## The distance to the site's neighbours and change in volume per atom of point defects in crystals that contain selenium

Calculations with MACE-MPA-0+D3(BJ) in MACE 0.3.16 supplied the distance to the site's neighbours and change in volume per atom of the 14 point defects in crystals that contain selenium shown in the table.

```
crystal	crystal structure	defect	mean distance to neighbours (Å)	change in volume (%)
ScSbTe2Se	Cm	Pb-doped, cell of 30 atoms	3.310	2.731
Sb2Te2Se	R-3m	S-doped, cell of 65 atoms	2.943	-0.172
In2TeSe	P6_3mc	Pb-doped, cell of 32 atoms	2.899	0.155
TiSnSe4	P3m1	Bi-doped, cell of 24 atoms	2.829	3.466
ZrSn4Se2S8	P3m1	8.33% Bi	2.808	0.824
MoSe2	P6_3/mmc	Te-doped, cell of 24 atoms	2.693	1.562
Hg2TeSe	R3m	Ag-doped, cell of 28 atoms	2.687	-1.304
Zn2HgTe2Se	P3m1	Mn-doped, cell of 24 atoms	2.624	0.412
HfSe2	CdI2 type	As-doped, −0.5% biaxial strain in the (0001) plane, cell of 27 atoms	2.616	-0.609
InSe	R3m	As-doped, cell of 28 atoms	2.612	0.270
SnSeS	P-3m1	25% Ta, −0.8% biaxial strain in the (0001) plane	2.590	-0.678
HfSeS	P3m1	25% Ga, +1% biaxial strain in the (0001) plane	2.572	-3.193
TiSnSeS3	P3m1	Nb-doped, cell of 24 atoms	2.485	-1.397
MgZnSe2	R3m	12.5% P	2.414	-0.284
```

Crystals with a larger change in volume per atom generally have a larger distance to the site's neighbours as well. Take Te-doped MoSe2 and S-doped Sb2Te2Se. The change in volume per atom of Te-doped MoSe2 is larger, 1.562 % against -0.172 %, but its distance to the site's neighbours, 2.693 Å, is smaller than that of S-doped Sb2Te2Se, 2.943 Å. The tendency is also broken by As-doped InSe and Ag-doped Hg2TeSe, since the larger change in volume per atom belongs to As-doped InSe (0.270 %, against -1.304 % for Ag-doped Hg2TeSe) while As-doped InSe has the smaller distance to the site's neighbours (2.612 Å, against 2.687 Å). Among the crystals listed, Bi-doped TiSnSe4 has the largest change in volume per atom, at 3.466 %, and HfSeS with 25% Ga the smallest change in volume per atom, at -3.193 %.